Calculated minimum direct gap, ionisation energy and electron affinity of films with (11-20) faces

Using GPAW, the minimum direct gap, ionisation energy and electron affinity of 9 films with (11-20) faces were calculated with LDA. The results are set out in the table below. The calculations use structures that had previously been relaxed with PBE.

| crystal | crystal structure | film | minimum direct gap (eV) | ionisation energy (eV) | electron affinity (eV) |
|---|---|---|---|---|---|
| ZnHg2SeS2(11-20) | P3m1 | 6.2 Å | 1.08 | 5.921 | 4.84 |
| CdHgTeS(11-20) | – | 8 Å, Te at the surface | 0.67 | 5.040 | 4.37 |
| AgInTe2(11-20) | R3m | 9.3 Å | 0.44 | 5.143 | 4.70 |
| GaInP2(11-20) | R3m | 4.1 Å | 1.93 | 5.744 | 3.93 |
| In2SbAs(11-20) | P3m1 | 4.5 Å | 1.49 | 5.351 | 3.86 |
| GeSnTeS(11-20) | R3m | 6.3 Å | 0.94 | 5.033 | 4.45 |
| MgCd2Te2Se(11-20) | P3m1 | 6.8 Å | 1.62 | 5.720 | 4.10 |
| MgCdTe2(11-20) | R3m | 4.6 Å | 2.41 | 5.886 | 3.48 |
| Be3Se2S(11-20) | – | 11 Å, S at the surface | 4.26 | 6.099 | 1.84 |

Of all the crystals listed, Be3Se2S(11-20) has the largest minimum direct gap (4.26 eV) and AgInTe2(11-20) the smallest (0.44 eV). By and large, the minimum direct gap falls as the electron affinity rises in this table, so that a larger electron affinity usually means a smaller minimum direct gap. Not every pair fits, however. For ZnHg2SeS2(11-20) and CdHgTeS(11-20) the electron affinity is 4.84 eV and 4.37 eV, and the minimum direct gap is 1.08 eV and 0.67 eV, so the larger electron affinity here goes with the larger minimum direct gap. If we separate the 3 crystals that contain selenium from the rest, we find a mean minimum direct gap of 2.32 eV for them and of 1.31 eV for the others.